### Fermi velocity and elastic constant C13 of crystals of space group P4/mmm, calculated values

The following table reports calculated Fermi velocity and elastic constant C13 for 7 crystals of space group P4/mmm. The calculations were made with PBEsol, and GPAW was used throughout.

```
crystal  mean Fermi velocity (×10⁵ m/s)  C13 (GPa)
NbAlCo2                             3.8     159.64
Al2CuRh                             7.1     141.63
TiCu2Au                             2.6     139.33
Ga2FeAu                             4.0     136.98
TaMoC2                              6.9     133.42
ZrNbCN                              7.9     102.80
NaPb                               10.7      16.54
```

Taken as a whole, the table shows a lower Fermi velocity for crystals whose elastic constant C13 is higher. An exception is found in Al2CuRh and Ga2FeAu. The elastic constant C13 of Al2CuRh is higher (141.63 GPa against 136.98 GPa), but its Fermi velocity, at 7.1 ×10⁵ m/s, is higher than that of Ga2FeAu, at 4.0 ×10⁵ m/s. The highest elastic constant C13 in the table belongs to NbAlCo2 (159.64 GPa). The lowest is that of NaPb (16.54 GPa). A similar elastic constant C13, 141.63 GPa for Al2CuRh and 139.33 GPa for TiCu2Au, is accompanied here by a distinct difference in Fermi velocity, 7.1 ×10⁵ m/s as compared with 2.6 ×10⁵ m/s.